For 10 films with (11-20) faces we calculated the mean nearest-neighbour distance and surface energy with EAM in LAMMPS, and the results are gathered in the table below.

| crystal | crystal structure | film | mean nearest-neighbour distance (Å) | surface energy (J/m²) |
|---|---|---|---|---|
| Ag(11-20) | P6_3/mmc | 7.2 Å | 2.809 | 1.1 |
| TiCu(11-20) | WC type | 8.1 Å | 2.660 | 1.7 |
| Al2Cu(11-20) | CdI2 type | 7.1 Å | 2.533 | 1.3 |
| Ru(11-20) | hcp | 9.5 Å | 2.646 | 3.2 |
| Ti(11-20) | P6/mmm | 6.9 Å | 2.745 | 1.2 |
| AlCu(11-20) | R-3m | 4.1 Å | 2.566 | 1.5 |
| FeNiCu(11-20) | P3m1 | 6.2 Å | 2.475 | 1.8 |
| AuPd(11-20) | R-3m | 4.3 Å | 2.641 | 1.5 |
| AlAg(11-20) | R-3m | 8.7 Å | 2.783 | 1.1 |
| Ni(11-20) | hcp | 5.0 Å | 2.459 | 2.0 |

There is a general tendency for the mean nearest-neighbour distance to be smaller in crystals whose surface energy is higher, with some exceptions. The tendency does not hold for TiCu(11-20) and Al2Cu(11-20). Although the surface energy of TiCu(11-20) is higher (1.7 J/m² against 1.3 J/m²), its mean nearest-neighbour distance is larger than that of Al2Cu(11-20) (2.660 Å against 2.533 Å). The same happens with Ru(11-20) and AlCu(11-20): although the surface energy of Ru(11-20) is higher (3.2 J/m² compared with 1.5 J/m²), the mean nearest-neighbour distance of Ru(11-20) is larger, at 2.646 Å against 2.566 Å for AlCu(11-20). The mean nearest-neighbour distance ranges from 2.459 Å for Ni(11-20) up to 2.809 Å for Ag(11-20).